Crystals that contain lithium, with calculated effective electron mass and band gap

The data cover 8 crystals that contain lithium. Their effective electron mass and band gap were computed in GPAW 26.7.0 at the PBEsol level. These calculations start from structures relaxed with PBE. No calculation was needed for the mean atomic mass. The formula determines it.

```json
[
  {"crystal": "Li2BiAsF12 (P-1)", "electron mass (mₑ)": 1.94, "band gap (eV)": 2.581, "mean atomic mass (u)": 32.86},
  {"crystal": "Li3PSe2S2 (Fmm2)", "electron mass (mₑ)": 0.66, "band gap (eV)": 1.773, "mean atomic mass (u)": 34.23},
  {"crystal": "Ca2Li2SbAs (P4mm)", "electron mass (mₑ)": 0.58, "band gap (eV)": 0.800, "mean atomic mass (u)": 48.45},
  {"crystal": "Na3LiBr2Cl2 (Cmm2)", "electron mass (mₑ)": 0.54, "band gap (eV)": 4.157, "mean atomic mass (u)": 38.33},
  {"crystal": "KLi6BiO6 (R-3m)", "electron mass (mₑ)": 0.49, "band gap (eV)": 1.518, "mean atomic mass (u)": 27.55},
  {"crystal": "Li4Y3GaSe8 (R3m)", "electron mass (mₑ)": 0.34, "band gap (eV)": 0.589, "mean atomic mass (u)": 62.25},
  {"crystal": "LiAlS2 (P3m1)", "electron mass (mₑ)": 0.26, "band gap (eV)": 1.400, "mean atomic mass (u)": 24.51},
  {"crystal": "Ba2NaLiBi2 (P-62m)", "electron mass (mₑ)": 0.07, "band gap (eV)": 0.394, "mean atomic mass (u)": 120.42}
]
```

Among these crystals, the band gap is largest for Na3LiBr2Cl2 (4.157 eV). It is smallest for Ba2NaLiBi2 (0.394 eV). Crystals with a larger band gap mostly have a larger effective electron mass as well. This is a tendency, and exceptions occur. Na3LiBr2Cl2 and Li3PSe2S2 go against this tendency. Na3LiBr2Cl2 has the larger band gap of the two (4.157 eV against 1.773 eV). Yet its effective electron mass is smaller (0.54 mₑ against 0.66 mₑ).